# Results for crystals that contain niobium: density of states near the Fermi level, formation energy and volume per atom

This table covers 7 crystals that contain niobium. The density of states near the Fermi level, formation energy and volume per atom shown for each were computed with r2SCAN, and the runs were done in the unnamed plane-wave code. Calculations of this kind do not show whether all of these crystals can be made. Some of them exist only on paper.

| crystal | DOS within 0.2 eV of the Fermi level (states/eV per atom) | formation energy (eV/atom) | volume per atom (Å³) |
|---|---|---|---|
| NbRuMo2 (F-43m) | 0.9 | −0.04 | 15.7 |
| TaNbCoRu5 (Immm) | 1.1 | −0.13 | 14.1 |
| Nb4AlSiN2 (P-6m2) | 0.4 | −0.78 | 13.7 |
| NbAl5Ni4 (P4/mmm) | 0.4 | −0.63 | 12.7 |
| TaNb3B4 (Pm-3m) | 0.2 | −0.69 | 12.2 |
| HfTaNbC3 (I4mm) | 0.3 | −0.87 | 11.6 |
| ZrNb3N4 (Pmm2) | 0.4 | −1.44 | 11.0 |

The formation energy and the volume per atom tend to move in the same direction here, so crystals with a higher formation energy generally have a larger volume per atom. Compare NbAl5Ni4 and Nb4AlSiN2. The formation energy is higher for NbAl5Ni4 (−0.63 eV/atom against −0.78 eV/atom), but the volume per atom of NbAl5Ni4 is smaller (12.7 Å³ against 13.7 Å³), contrary to the trend.